# Computed net spin moment per atom and formation energy for crystals of space group I4/mmm

Calculations with PBEsol in Quantum ESPRESSO have now been completed for 10 crystals of space group I4/mmm, and the table presents the resulting net spin moment per atom and formation energy. Unlike the other columns, the mean atomic mass was not calculated but derived from the formula.

```
crystal,mean atomic mass (u),net moment per atom (μB),formation energy (eV/atom)
BaMn2In2,95,0.000,0.18
SrFe2Bi2,123,1.020,0.01
KFe2As2,60,0.294,-0.28
LaCo2As2,81,0.343,-0.76
LaCo2P2,64,0.155,-1.06
Zr2VN3,46,0.000,-1.63
Ba2MnIn2O6,60,0.373,-1.91
Sr2CdFeO4,51,0.399,-1.95
Sr2RhO4,49,0.135,-2.06
Sr4MgTi3O10,38,0.043,-2.86
```

The values of formation energy are bounded by those of BaMn2In2 and Sr4MgTi3O10, at 0.18 eV/atom and -2.86 eV/atom respectively. A higher mean atomic mass is, for the most part, accompanied by a higher formation energy. Sr2CdFeO4 and Zr2VN3 form an exception: the higher mean atomic mass belongs to Sr2CdFeO4 (51 u, compared with 46 u), whereas its formation energy (-1.95 eV/atom) is lower than that of Zr2VN3 (-1.63 eV/atom). A distinction can be drawn between the 4 crystals that contain oxygen, with a mean formation energy of -2.19 eV/atom, and the rest, with -0.59 eV/atom.

It remains outside the scope of such calculations to show whether all these crystals can be made, and some are known only on paper.